**Results for crystals that contain aluminium: band gaps**

We computed band gaps with PBEsol0 in VASP for 14 crystals that contain aluminium, and the table gives the results. The structures used here had already been relaxed with PBEsol. The mean atomic mass column is not a result of the calculations but follows from the formula.

```
crystal              band gap (eV)  mean atomic mass (u)
AlP (zinc blende)             2.87                 28.98
AlGa2InO6 (R3)                5.07                 37.72
Y2ScAlO6 (P-6m2)              5.56                 34.57
GaAlP2 (R3m)                  2.88                 39.66
ScAlO3 (R3c)                  7.41                 23.99
ScAl3O6 (R3)                  7.89                 22.19
GaAl3As4 (P-43m)              2.64                 56.29
Al2GaIn3As6 (P-4m2)           1.87                 76.47
AlGaP2O8 (C2)                 7.60                 23.89
Na2AlCoO4 (C2/m)              5.10                 24.49
ScAlGa2O6 (R3)                6.65                 30.74
AlGaSbP (P3m1)                0.36                 62.36
AlGaCu2O4 (P-3m1)             3.59                 35.97
Al2InN3 (P3m1)                3.03                 35.13
```

The mean atomic mass and the band gap tend to move in opposite directions: where the mean atomic mass is higher, the band gap is mostly smaller. The tendency does not hold for AlGa2InO6 and AlP. The mean atomic mass is 37.72 u for AlGa2InO6 and 28.98 u for AlP, while the band gap is 5.07 eV and 2.87 eV respectively, so the band gap of AlGa2InO6 is larger. The 8 crystals that contain oxygen have a mean band gap of 6.11 eV, and the others one of 2.27 eV. At one end of the band gap range we find ScAl3O6 with 7.89 eV, and at the other end AlGaSbP with 0.36 eV.